### Crystals that contain zinc: band gap, density and effective hole mass

I calculated the band gap, density and effective hole mass of 15 crystals that contain zinc with WC. The program used was SIESTA. The results are collected in the table.

```
crystal      structure  band gap (eV)  density (g/cm³)  hole mass (mₑ)
ZnHgS2          P6_3mc            0.5             6.08           0.197
Zn3GaInO6          R3m            1.1             6.05           0.949
Zn3MoN4           P2_1            0.4             5.85           0.745
ZnAlInO4           R3m            1.9             5.67           2.468
SrZnO2            Cmcm            2.2             5.62           1.011
Zn3HgSe2S2        Amm2            0.8             5.61           0.212
ScZnInO4           R3m            1.8             5.43           0.836
ZnBeTeSe          P3m1            1.4             5.14           0.290
ZnSiN2          Pna2_1            3.6             4.88           1.198
MgZnCdSe3         P3m1            1.1             4.68           0.293
Mg2Zn3CdSe6       P3m1            1.2             4.58           0.403
ScZn2Al3O8        R-3m            3.7             4.52           1.348
MgZn2Se3          Imm2            1.7             4.47           0.310
Mg2ZnCdSe4       P-42m            1.6             4.28           0.345
MgZn2CdSeS3         Cm            1.8             4.15           0.406
```

The columns for effective hole mass and band gap show a trend. The band gap mostly increases as the effective hole mass increases. One exception can be seen when Zn3MoN4 is compared with ZnBeTeSe. Zn3MoN4 has the larger effective hole mass, 0.745 mₑ against 0.290 mₑ. But its band gap is smaller, 0.4 eV against 1.4 eV. The tendency also fails for Zn3GaInO6 and MgZn2Se3. Zn3GaInO6 has an effective hole mass of 0.949 mₑ, while MgZn2Se3 has 0.310 mₑ. So Zn3GaInO6 has the larger effective hole mass. Its band gap is smaller, though, with 1.1 eV against 1.7 eV for MgZn2Se3. The largest band gap in the table belongs to ScZn2Al3O8 (3.7 eV). The smallest band gap belongs to Zn3MoN4 (0.4 eV).